Band gap, volume per atom, density and density of states near the Fermi level of crystals that contain niobium

We calculated the band gap, volume per atom, density and density of states near the Fermi level of 12 crystals that contain niobium with r2SCAN+D3(BJ)-ATM, using the unnamed code. The results are listed below.

```
crystal,band gap (eV),volume per atom (Å³),density (g/cm³),DOS within 0.2 eV of the Fermi level (states/eV per atom)
Nb2Se3 (P2_1/m),0.00,20.26,6.93,0.455
NbMoSe4 (Cm),0.00,21.30,6.56,0.518
NbS (NiAs type),0.00,15.45,6.72,0.643
Nb3Sb2 (R-3m),0.00,21.14,8.20,0.650
NbO2 (P6_3/mmc),0.00,12.42,5.57,0.726
Nb2CuIr (Pmm2),0.00,15.31,11.97,0.795
NbSiAs (P4/nmm),0.00,16.02,6.77,0.184
NbSiO4 (Cmmm),0.00,9.61,5.33,0.188
NbWSeS3 (P3m1),0.00,19.51,6.41,0.447
NbWS4 (P-6m2),0.00,18.88,5.94,0.425
HfTaNbC3 (I4mm),0.00,11.50,11.76,0.300
NbSi2Bi (P6_3mc),0.00,26.46,5.62,0.423
```

Knowing the density of states near the Fermi level of a crystal in this table tells little about its volume per atom.